# A comparison of maximum atomic spin moment and density of states near the Fermi level across crystals of space group R-3m that contain tellurium

The table below collects the maximum atomic spin moment and density of states near the Fermi level of 9 crystals of space group R-3m that contain tellurium, all of which were calculated with PBEsol in VASP.

| crystal | max. spin moment of an atom (μB) | DOS within 0.2 eV of the Fermi level (states/eV per atom) |
|---|---|---|
| NdTlTe2 | 3.0 | 1.49 |
| In2Co3Te2 | 0.7 | 0.96 |
| Gd2TeSe | 6.7 | 0.95 |
| CsNdTe2 | 3.0 | 1.69 |
| MnZnTe2 | 3.6 | 0.51 |
| Fe2TeO | 2.9 | 0.78 |
| ZnCrTe2 | 3.2 | 0.45 |
| RbNdTe2 | 3.0 | 1.68 |
| RbSmTe2 | 5.3 | 2.25 |

- The largest maximum atomic spin moment in the table is found for Gd2TeSe, namely 6.7 μB, and the smallest for In2Co3Te2, namely 0.7 μB.
- The density of states near the Fermi level offers little guidance as to the maximum atomic spin moment here, since the two show no clear connection across the table.
- A close match in density of states near the Fermi level does not guarantee a similar maximum atomic spin moment: In2Co3Te2 and Gd2TeSe, with 0.96 states/eV per atom and 0.95 states/eV per atom, have a maximum atomic spin moment of 0.7 μB and 6.7 μB respectively.